Computed maximum shift of a host atom and density of states near the Fermi level of point defects in crystals that contain phosphorus

This table gives the maximum shift of a host atom and density of states near the Fermi level of 10 point defects in crystals that contain phosphorus. Every value was computed with PBEsol using VASP.

```json
[
  {"crystal": "GaBAsP", "crystal structure": "P3m1", "defect": "Ga interstitial, cell of 37 atoms", "max. shift of a host atom (Å)": 1.4, "DOS within 0.4 eV of the Fermi level (states/eV per atom)": 0.13},
  {"crystal": "InBP2", "crystal structure": "R3m", "defect": "H interstitial, cell of 29 atoms", "max. shift of a host atom (Å)": 1.1, "DOS within 0.4 eV of the Fermi level (states/eV per atom)": 0.15},
  {"crystal": "SrCd2SbP", "crystal structure": "P3m1", "defect": "P vacancy, cell of 29 atoms", "max. shift of a host atom (Å)": 0.9, "DOS within 0.4 eV of the Fermi level (states/eV per atom)": 0.15},
  {"crystal": "SnP", "crystal structure": "rock salt", "defect": "H interstitial, cell of 33 atoms", "max. shift of a host atom (Å)": 0.3, "DOS within 0.4 eV of the Fermi level (states/eV per atom)": 0.33},
  {"crystal": "ZrP2", "crystal structure": "Pnma", "defect": "Zr-on-P antisite (6-fold site), cell of 24 atoms", "max. shift of a host atom (Å)": 0.2, "DOS within 0.4 eV of the Fermi level (states/eV per atom)": 0.33},
  {"crystal": "ZnGeAsP", "crystal structure": "R3m", "defect": "F interstitial, cell of 29 atoms", "max. shift of a host atom (Å)": 0.2, "DOS within 0.4 eV of the Fermi level (states/eV per atom)": 0.14},
  {"crystal": "ZrRuP", "crystal structure": "P-62m", "defect": "Ru-on-P antisite (next to 6 Ru and 3 Zr), cell of 27 atoms", "max. shift of a host atom (Å)": 0.1, "DOS within 0.4 eV of the Fermi level (states/eV per atom)": 0.51},
  {"crystal": "AlGa2Sb2P", "crystal structure": "P3m1", "defect": "Al-on-Sb antisite (next to 1 Al and 3 Ga), cell of 24 atoms", "max. shift of a host atom (Å)": 0.1, "DOS within 0.4 eV of the Fermi level (states/eV per atom)": 0.21},
  {"crystal": "WP", "crystal structure": "WC type", "defect": "P vacancy, cell of 35 atoms", "max. shift of a host atom (Å)": 0.1, "DOS within 0.4 eV of the Fermi level (states/eV per atom)": 0.46},
  {"crystal": "TaWMoP3", "crystal structure": "Amm2", "defect": "W-on-Mo antisite, cell of 30 atoms", "max. shift of a host atom (Å)": 0.0, "DOS within 0.4 eV of the Fermi level (states/eV per atom)": 0.41}
]
```

Sorting by density of states near the Fermi level shows a tendency: the higher the density of states near the Fermi level, the smaller the maximum shift of a host atom, with some departures. The Ru-on-P antisite in ZrRuP and the W-on-Mo antisite in TaWMoP3 run against this tendency: the Ru-on-P antisite in ZrRuP has the higher density of states near the Fermi level of the two (0.51 states/eV per atom against 0.41 states/eV per atom), yet its maximum shift of a host atom is larger (0.1 Å against 0.0 Å). Values of maximum shift of a host atom range from 0.0 Å for the W-on-Mo antisite in TaWMoP3 up to 1.4 Å for the Ga interstitial in GaBAsP.